**Computed minimum direct gaps of crystals of space group C2/m**

The following table gives the minimum direct gaps of 17 crystals of space group C2/m. The values are results of r2SCAN calculations carried out in VASP 6.6.1. No relaxation was performed at this stage. The structures had already been relaxed with PBEsol. The column of mean atomic mass derives from the formula alone, not from the calculations.

| crystal | minimum direct gap (eV) | mean atomic mass (u) |
|---|---|---|
| ScAlO3 | 5.06 | 23.99 |
| HfSi3O8 | 4.12 | 32.56 |
| Li5NbO5 | 3.67 | 18.87 |
| Mg4ZrTiO8 | 3.44 | 26.02 |
| HfGe3O8 | 2.56 | 43.70 |
| Sc4AlInN6 | 2.08 | 33.81 |
| Zr2TiSiO8 | 1.93 | 32.20 |
| Sc2AlN3 | 1.72 | 26.49 |
| YIn2Cu3O6 | 1.44 | 50.43 |
| ZnPb4Te3S2 | 1.13 | 134.11 |
| Y6ScInN8 | 1.10 | 50.33 |
| Pb7Te6Se | 0.89 | 163.93 |
| InCu7O4 | 0.67 | 51.97 |
| Pb6SeS5 | 0.55 | 123.54 |
| InTe | 0.45 | 121.21 |
| Tl2BiSbS4 | 0.26 | 108.47 |
| InCuF4 | 0.23 | 42.39 |

Sorting the table by mean atomic mass shows the minimum direct gap decreasing for the most part. A departure from this is found for ZnPb4Te3S2 and InCuF4. Although the mean atomic mass of ZnPb4Te3S2 is higher (134.11 u versus 42.39 u), its minimum direct gap is larger (1.13 eV versus 0.23 eV).

A further exception is Pb7Te6Se: its mean atomic mass of 163.93 u is higher than the 108.47 u of Tl2BiSbS4, yet its minimum direct gap of 0.89 eV is larger than the 0.26 eV of Tl2BiSbS4. The minimum direct gap ranges from 0.23 eV for InCuF4 to 5.06 eV for ScAlO3. Whether all of these crystals can actually be made is not established by calculations of this kind, and some exist only as theoretical structures.